Below are 14 gallium vacancies in crystals that contain oxygen. For each one, the table gives outward shift of the neighbours and maximum shift of a host atom. The values come from SevenNet-0 calculations in SevenNet.

```
crystal    crystal structure                                      defect  mean outward shift of neighbours (Å)  max. shift of a host atom (Å)
AlGa3O6                   Cm  Ga vacancy (site 3 of 3), cell of 29 atoms                                 0.126                           0.18
Al3GaO6                   R3                Ga vacancy, cell of 39 atoms                                 0.137                           0.19
ScAl2GaO6                 R3                Ga vacancy, cell of 39 atoms                                 0.149                           0.19
Lu3GaO6                  R-3  Ga vacancy (site 2 of 2), cell of 39 atoms                                 0.156                           0.16
AlGa2InO6                 R3  Ga vacancy (site 2 of 2), cell of 39 atoms                                 0.174                           0.38
BaLaGaO4                I4mm                Ga vacancy, cell of 34 atoms                                 0.176                           0.41
Ga3InO6                   R3  Ga vacancy (site 2 of 3), cell of 39 atoms                                 0.177                           0.21
GaInO3                   R3c                Ga vacancy, cell of 39 atoms                                 0.184                           0.23
ZnGa2O4               spinel                Ga vacancy, cell of 27 atoms                                 0.184                           0.21
ScGaCu2O4              P-3m1                Ga vacancy, cell of 31 atoms                                 0.194                           0.24
MgZnGa4O8              F-43m                Ga vacancy, cell of 27 atoms                                 0.210                           0.27
AlGaIn2O6                 R3                Ga vacancy, cell of 39 atoms                                 0.228                           0.27
Ga2CdO4               spinel                Ga vacancy, cell of 27 atoms                                 0.246                           0.32
GaInCu2O4               C2/m                Ga vacancy, cell of 31 atoms                                 0.356                           0.41
```

As a rule, a larger outward shift of the neighbours comes with a larger maximum shift of a host atom. The rule is not strict. Compare the Ga vacancy in ScGaCu2O4 with the Ga vacancy in AlGa2InO6. The Ga vacancy in ScGaCu2O4 has the larger outward shift of the neighbours: 0.194 Å against 0.174 Å. Its maximum shift of a host atom is smaller, though: 0.24 Å against 0.38 Å. The Ga vacancy in AlGa2InO6 and the Ga vacancy in Ga3InO6 have nearly the same outward shift of the neighbours: 0.174 Å and 0.177 Å. Their maximum shift of a host atom differs clearly: 0.38 Å against 0.21 Å.